**Densities of states near the Fermi level of crystals of space group Pm**

We calculate the densities of states near the Fermi level of 14 crystals of space group Pm with rSCAN in VASP 6.6.1 and collect the values in the table below. The calculations start from structures already relaxed with PBEsol. We obtain the mean atomic mass from the formula, not from the calculations.

```json
[
  {"crystal": "Zn3Au3GeSn", "mean atomic mass (u)": 122.30, "DOS within 0.2 eV of the Fermi level (states/eV per atom)": 0.293},
  {"crystal": "VNi2Ir3SiGe2", "mean atomic mass (u)": 102.04, "DOS within 0.2 eV of the Fermi level (states/eV per atom)": 0.562},
  {"crystal": "Pd2Pt2Si3Ge", "mean atomic mass (u)": 94.99, "DOS within 0.2 eV of the Fermi level (states/eV per atom)": 0.227},
  {"crystal": "HfNiSiGe", "mean atomic mass (u)": 84.47, "DOS within 0.2 eV of the Fermi level (states/eV per atom)": 0.479},
  {"crystal": "VNi2Pd3SiGe2", "mean atomic mass (u)": 73.44, "DOS within 0.2 eV of the Fermi level (states/eV per atom)": 0.545},
  {"crystal": "Co2NiPdGe4", "mean atomic mass (u)": 71.69, "DOS within 0.2 eV of the Fermi level (states/eV per atom)": 0.283},
  {"crystal": "Ni2PdPtSi4", "mean atomic mass (u)": 66.40, "DOS within 0.2 eV of the Fermi level (states/eV per atom)": 0.236},
  {"crystal": "TiCoNi2Ge4", "mean atomic mass (u)": 64.34, "DOS within 0.2 eV of the Fermi level (states/eV per atom)": 0.582},
  {"crystal": "Ni2Pd2Si3Ge", "mean atomic mass (u)": 60.89, "DOS within 0.2 eV of the Fermi level (states/eV per atom)": 0.283},
  {"crystal": "Fe4CoNi", "mean atomic mass (u)": 56.83, "DOS within 0.2 eV of the Fermi level (states/eV per atom)": 0.611},
  {"crystal": "ZrTi2PdSi4", "mean atomic mass (u)": 50.71, "DOS within 0.2 eV of the Fermi level (states/eV per atom)": 0.575},
  {"crystal": "Co2Ni2Si3Ge", "mean atomic mass (u)": 49.02, "DOS within 0.2 eV of the Fermi level (states/eV per atom)": 0.309},
  {"crystal": "Al2Ga2SbN3", "mean atomic mass (u)": 44.65, "DOS within 0.2 eV of the Fermi level (states/eV per atom)": 0.147},
  {"crystal": "ZnBe3TeO3", "mean atomic mass (u)": 33.50, "DOS within 0.2 eV of the Fermi level (states/eV per atom)": 0.077}
]
```

The table reveals no clear link between the mean atomic mass and the density of states near the Fermi level. Fe4CoNi has the highest density of states near the Fermi level in the table, 0.611 states/eV per atom, and ZnBe3TeO3 the lowest, 0.077 states/eV per atom.